This table contains 6 crystals that contain nickel. Their density and volume per atom were computed in MACE 0.3.16 with MACE-MPA-0. Unlike the other columns, the mean atomic mass follows directly from the formula.

| crystal | density (g/cm³) | volume per atom (Å³) | mean atomic mass (u) |
|---|---|---|---|
| HfGaNi (P-62m) | 11.0 | 15.464 | 102 |
| CoNi2Pd4Pt (R3m) | 11.8 | 13.982 | 100 |
| NiMo (CsCl type) | 9.6 | 13.443 | 77 |
| HfCoNiSi2 (Cccm) | 8.6 | 13.574 | 70 |
| Fe2Co3Ni3 (Fmmm) | 8.6 | 11.233 | 58 |
| Fe2Co3Ni3 (P4mm) | 8.6 | 11.248 | 58 |

Crystals with a larger volume per atom tend to have a higher mean atomic mass as well. This tendency is not followed by HfCoNiSi2 and NiMo. Although HfCoNiSi2 has the larger volume per atom (13.574 Å³, compared with 13.443 Å³ for NiMo), its mean atomic mass of 70 u is lower than the 77 u of NiMo. For HfGaNi a volume per atom of 15.464 Å³ was obtained, the largest in the set, and for Fe2Co3Ni3 (Fmmm) one of 11.233 Å³, the smallest.